The table below lists the maximum atomic spin moment, density of states near the Fermi level and surface energy of 12 films with (100) faces, which we calculate with PBE in Quantum ESPRESSO.

| crystal | crystal structure | film | max. spin moment of an atom (μB) | DOS within 0.2 eV of the Fermi level (states/eV per atom) | surface energy (J/m²) |
|---|---|---|---|---|---|
| YFeAsS(100) | P4/nmm | 8.9 Å | 2.077 | 0.459 | 0.347 |
| CrO2(100) | P4_2/mnm | 4.4 Å | 1.662 | 0.338 | 0.844 |
| CaCo2As2(100) | I4/mmm | 8.0 Å | 0.001 | 0.651 | 1.021 |
| Fe2SiGe(100) | P2_1 | 4.6 Å | 2.079 | 0.682 | 1.427 |
| CrFeBP(100) | Pmn2_1 | 5.1 Å | 1.937 | 0.577 | 1.666 |
| NiPd(100) | Pmmn | 9.4 Å | 0.938 | 1.790 | 1.766 |
| FeNi3(100) | Pmmn | 8.1 Å | 2.962 | 1.100 | 2.010 |
| Fe5Ni(100) | Cmmm | 4.0 Å | 2.787 | 0.899 | 2.197 |
| Fe3Ni2Pt(100) | Cmmm | 7.3 Å | 3.076 | 1.097 | 2.262 |
| FeCoNi(100) | I4mm | 6.2 Å | 2.889 | 1.017 | 2.342 |
| MnMo(100) | Cmmm | 7.8 Å | 3.502 | 1.068 | 2.437 |
| CoIrRu(100) | Imm2 | 5.4 Å | 1.629 | 1.551 | 2.797 |

The density of states near the Fermi level ranges from 0.338 states/eV per atom for CrO2(100) to 1.790 states/eV per atom for NiPd(100). On the whole, the density of states near the Fermi level rises with the surface energy, with some exceptions. An exception is FeCoNi(100): its surface energy of 2.342 J/m² is higher than that of NiPd(100) (1.766 J/m²), while its density of states near the Fermi level of 1.017 states/eV per atom is lower than that of NiPd(100) (1.790 states/eV per atom). The mean density of states near the Fermi level is 1.181 states/eV per atom among the 5 crystals that contain nickel and 0.761 states/eV per atom among the others.